We calculated the Fermi velocity, density of states near the Fermi level and density of 12 crystals that contain hydrogen with rev-vdW-DF2, using CP2K 2026.2, and collected the results in this table.

\begin{tabular}{lrrrr}
\hline
crystal & structure & mean Fermi velocity (×10⁵ m/s) & DOS within 0.2 eV of the Fermi level (states/eV per atom) & density (g/cm³) \\
\hline
SiTeH2 & P4/mmm & 9.2 & 0.327 & 4.09 \\
MoH & P4\_2/mmc & 4.9 & 0.572 & 8.45 \\
TiH2 & fluorite & 1.9 & 0.584 & 3.89 \\
SnH & P4\_2/mmc & 9.4 & 0.279 & 5.48 \\
LuH2 & fluorite & 7.1 & 0.194 & 9.55 \\
ScH2 & fluorite & 5.4 & 0.243 & 2.90 \\
ZrH2 & fluorite & 2.6 & 0.462 & 5.66 \\
SiH2S & P4/mmm & 4.4 & 0.237 & 2.09 \\
ZrH & P4\_2/mmc & 3.6 & 0.548 & 5.87 \\
LaH2 & fluorite & 5.5 & 0.292 & 5.21 \\
TiH & P4\_2/mmc & 2.5 & 0.598 & 4.11 \\
SiH2Se & P4/mmm & 6.8 & 0.341 & 3.28 \\
\hline
\end{tabular}

At 9.55 g/cm³, the density of LuH2 is the highest density here. The lowest density is that of SiH2S, at 2.09 g/cm³. There is no clear connection between the density of states near the Fermi level and the density for these crystals. On average, the density is 3.15 g/cm³ for the 3 crystals that contain silicon and 5.68 g/cm³ for the rest.